**Crystals of space group I-4: band gaps**

For 12 crystals of space group I-4 we computed the band gaps with LDA in VASP 6.6.1, and the results are collected in the table. Unlike the other columns, the mean atomic mass needs no calculation. It follows from the formula.

```
crystal     mean atomic mass (u)  band gap (eV)
ZnCu2GeSe4                    73            0.0
Cd2GeSnAs4                    89            0.0
In4Sb2AsP                    101            0.0
Ga4Sb2AsP                     79            0.6
AlGa4As5                      68            0.8
Al4Sb2AsP                     57            1.1
InPS4                         46            2.2
SrZrTiPbO6                    53            2.4
SrTiSnPbO6                    56            2.8
ZnAlBS4                       33            2.8
Ca2WMoO8                      41            3.5
Zr2SiGeO8                     34            4.1
```

The series Al4Sb2AsP 1.1 eV, Ga4Sb2AsP 0.6 eV, In4Sb2AsP 0.0 eV replaces one element by the one below it in its group, and the band gap goes down every time. Most crystals with a larger band gap show a lower mean atomic mass, but this holds as a tendency rather than a rule. An example that breaks the trend is SrTiSnPbO6, which has a larger band gap than InPS4 (2.8 eV and 2.2 eV) but a mean atomic mass that is higher (56 u and 46 u). The mean band gap is 3.2 eV among the 4 crystals that contain oxygen and 0.9 eV among the rest.